Computed shear modulus, mean nearest-neighbour distance, longitudinal speed of sound and Poisson's ratio of crystals that contain zinc

This memo reports shear modulus, mean nearest-neighbour distance, longitudinal speed of sound and Poisson's ratio for 8 crystals that contain zinc. All values come from SevenNet-l3i5+D3(BJ) calculations in SevenNet.

```
crystal       structure  shear modulus (GPa)  mean nearest-neighbour distance (Å)  longitudinal speed of sound (km/s)  Poisson's ratio
ZnHgTeSe            R3m                   14                                 2.56                                3.12            0.370
Mg2Zn6TeSeS6         Cm                   21                                 2.38                                4.79            0.356
MgZn4CdO6            Cm                   33                                 2.00                                5.65            0.380
MgZn3F8            Immm                   36                                 2.02                                5.84            0.343
LiZnN            P2_1/c                   37                                 1.94                                5.40            0.297
Mg3ZnF8            Immm                   46                                 2.00                                6.65            0.292
TiZn2PbO6            R3                   57                                 1.98                                5.84            0.344
HfZn2GeO6            R3                   85                                 1.95                                6.47            0.313
```

In general, where the mean nearest-neighbour distance is larger, the shear modulus is lower. The trend fails for TiZn2PbO6 against LiZnN: TiZn2PbO6 leads in mean nearest-neighbour distance (1.98 Å against 1.94 Å), but its shear modulus is higher (57 GPa against 37 GPa). ZnHgTeSe has the largest mean nearest-neighbour distance in the table, at 2.56 Å, and LiZnN the smallest, at 1.94 Å. Calculations like these leave open whether every listed crystal can be made, and some exist only on paper.